Properties of crystals that contain ruthenium: phonon-limited resistivity at 300 K, density and electron–phonon coupling constant

For each of 9 crystals that contain ruthenium, the table records the phonon-limited resistivity at 300 K, density and electron–phonon coupling constant as calculated with PBEsol in the unnamed plane-wave code.

| crystal | resistivity from phonons at 300 K (μΩ cm) | density (g/cm³) | electron–phonon coupling λ |
|---|---|---|---|
| Al3NiRu2 (Cmmm) | 5.21 | 7.43 | 0.116 |
| BaRu2P2 (I4/mmm) | 19.84 | 6.93 | 0.208 |
| Nb3Ru (Fm-3m) | 8.76 | 9.70 | 0.272 |
| Al2Ru (P4/mmm) | 7.66 | 5.19 | 0.298 |
| TiRuGe (P4/nmm) | 35.47 | 7.79 | 0.318 |
| AlRu (NiAs type) | 7.27 | 7.75 | 0.376 |
| IrRu5 (R32) | 7.24 | 14.37 | 0.417 |
| Ru3W (P6_3/mmc) | 23.30 | 14.57 | 0.711 |
| RuMo (R-3m) | 15.13 | 11.39 | 1.073 |

Crystals with a higher density tend to have a larger electron–phonon coupling constant as well, although the relation is not strict. The tendency does not hold for Al3NiRu2 and Al2Ru. With a density of 7.43 g/cm³, Al3NiRu2 exceeds Al2Ru (5.19 g/cm³), while its electron–phonon coupling constant of 0.116 is smaller than the 0.298 of Al2Ru.